The table lists density of states near the Fermi level and net spin moment per atom for 6 films that contain tin, calculated with r2SCAN in VASP. All geometries come from an earlier relaxation with PBE.

| crystal | crystal structure | film | DOS within 0.2 eV of the Fermi level (states/eV per atom) | net moment per atom (μB) |
|---|---|---|---|---|
| CeY2Sn9(111) | – | 8 Å, Y at the surface | 0.70 | 0.10 |
| Na2Fe2SnAs(100) | – | 8 Å, Sn at the surface | 0.50 | 0.88 |
| La2CeSn9(111) | – | 8 Å, La at the surface | 0.73 | 0.10 |
| CoNiCuSn(010) | P2_1/m | 4.3 Å | 0.69 | 0.55 |
| Mn3Sn(0001) | P6_3/mmc | 8.6 Å | 0.82 | 2.56 |
| Al3Co5Cu5Sn2(100) | – | 7 Å, Sn at the surface | 0.59 | 0.49 |

Between the net spin moment per atom and the density of states near the Fermi level of these crystals no clear connection appears.